Calculated mean nearest-neighbour distance and maximum zone-centre phonon frequency without LO shift of crystals of space group P4/nmm

For 16 crystals of space group P4/nmm, the mean nearest-neighbour distance and maximum zone-centre phonon frequency without LO shift were calculated with r2SCAN using the unnamed plane-wave code, and the results are collected in the table below.

| crystal | mean nearest-neighbour distance (Å) | max. phonon at Γ, no LO shift (cm⁻¹) |
|---|---|---|
| BaIn2 | 3.2620 | 130.8 |
| KCdSb | 3.1781 | 144.7 |
| CaLiBi | 3.0228 | 355.3 |
| BaGa2 | 2.9463 | 173.8 |
| ThSbS | 2.8985 | 248.7 |
| NaMgGe | 2.8871 | 282.9 |
| HfAg | 2.8798 | 165.1 |
| TaNb | 2.8570 | 212.1 |
| BaCdBiF | 2.8518 | 213.6 |
| SrCuTeF | 2.5829 | 271.0 |
| WSiAs | 2.5652 | 444.5 |
| LiFeP | 2.3348 | 420.8 |
| TaMoN | 2.1915 | 595.4 |
| HfTiC2 | 2.1729 | 695.5 |
| KLaTiO4 | 2.1186 | 880.6 |
| LaMgBN | 1.9713 | 1064.0 |

The mean nearest-neighbour distance ranges from 1.9713 Å for LaMgBN to 3.2620 Å for BaIn2. On the whole, the mean nearest-neighbour distance tends to fall as the maximum zone-centre phonon frequency without LO shift rises. The tendency does not hold for CaLiBi and TaNb. The maximum zone-centre phonon frequency without LO shift is 355.3 cm⁻¹ for CaLiBi and 212.1 cm⁻¹ for TaNb, while the mean nearest-neighbour distance is 3.0228 Å and 2.8570 Å respectively, so the mean nearest-neighbour distance of CaLiBi is larger. Another such case is NaMgGe. Its maximum zone-centre phonon frequency without LO shift is higher than that of BaCdBiF (282.9 cm⁻¹ and 213.6 cm⁻¹ respectively), yet its mean nearest-neighbour distance is larger (2.8871 Å as opposed to 2.8518 Å). Some of the crystals considered here exist only on paper, and the calculations do not show which of them can be made.